### Data: maximum atomic spin moment and formation energy of crystals that contain vanadium

The table lists maximum atomic spin moment and formation energy for 6 crystals that contain vanadium, calculated with PBE+U in VASP 6.6.1. The column of mean atomic mass follows directly from each formula.

```
crystal             max. spin moment of an atom (μB)  formation energy (eV/atom)  mean atomic mass (u)
LaV2SbO8 (I-4m2)                                 0.0                      -2.627                 40.88
Li2NbV3O8 (Cc)                                   1.9                      -2.664                 27.69
Ba2VGa3O8 (P2_1)                                 1.9                      -2.615                 47.34
Cs2V4MnO13 (I4mm)                                2.7                      -2.248                 36.63
VCrAgO4 (Cmcm)                                   3.7                      -1.818                 39.26
V2MnCu6F18 (P-3m1)                               4.7                      -2.252                 32.59
```

The table shows a tendency toward a higher formation energy in crystals with a larger maximum atomic spin moment. Li2NbV3O8 and LaV2SbO8 depart from this. The maximum atomic spin moment of Li2NbV3O8 is larger (1.9 μB against 0.0 μB), but its formation energy is lower (-2.664 eV/atom against -2.627 eV/atom). The formation energy of VCrAgO4, -1.818 eV/atom, is the highest in the table. That of Li2NbV3O8, -2.664 eV/atom, is the lowest.